Crystals that contain sulfur: band gaps

The following table collects calculated band gaps for 8 crystals that contain sulfur. We obtain them with PBEsol in ABINIT 10.8.3. We use crystal structures that PBE relaxed beforehand. The mean atomic mass in the table follows from the formula rather than from the calculations.

```
crystal  structure  mean atomic mass (u)  band gap (eV)
ZnHg2S3       Imm2                    94           0.00
CdHg2S3       P3m1                   102           0.00
CdCuS2       P-4m2                    60           0.00
Sn2TeS          Pm                    99           0.26
Zn2SeS       F-43m                    60           1.28
Zn2SeS        Ima2                    60           1.30
Zn3CdS4       P3m1                    55           1.38
ZnS       wurtzite                    49           1.93
```

- Crystals that contain zinc, 5 in this table, reach a mean band gap of 1.18 eV, while the others average 0.09 eV.
- Crystals with a higher mean atomic mass mostly have a smaller band gap.
- Compare Sn2TeS with CdCuS2: the mean atomic mass is 99 u for Sn2TeS and 60 u for CdCuS2, while the band gap is 0.26 eV and 0.00 eV. So the crystal with the higher mean atomic mass here has the larger band gap.